**Mean nearest-neighbour distance, band gap and formation energy of crystals that contain zinc**

In this section we compare 10 crystals that contain zinc. With revTPSS in VASP, we calculate their mean nearest-neighbour distance, band gap and formation energy, which the table lists.

```
crystal	mean nearest-neighbour distance (Å)	band gap (eV)	formation energy (eV/atom)
ZnCdSnO3 (Pmm2)	2.03	0.4	-1.078
Zn3TeSeS (Imm2)	2.43	1.3	-0.539
ZnCu (CsCl type)	2.50	0.0	-0.113
ZnPt (NiAs type)	2.53	0.0	-0.149
LaZn3Si2 (P6/mmm)	2.65	0.0	-0.234
ZnAu (CsCl type)	2.70	0.0	-0.232
K4ZnAsP (R3m)	2.87	1.0	-0.417
K4ZnAs2 (R-3m)	2.92	0.9	-0.443
ZnPb (WC type)	2.98	0.0	0.267
LaZn (CsCl type)	3.19	0.0	-0.269
```

ZnPb has the highest formation energy in the table (0.267 eV/atom), and ZnCdSnO3 has the lowest formation energy (−1.078 eV/atom). Most crystals follow one pattern here: the larger the band gap, the lower the formation energy. K4ZnAsP does not follow this trend. Its band gap is larger than that of ZnCdSnO3 (1.0 eV against 0.4 eV), but its formation energy is higher (−0.417 eV/atom against −1.078 eV/atom).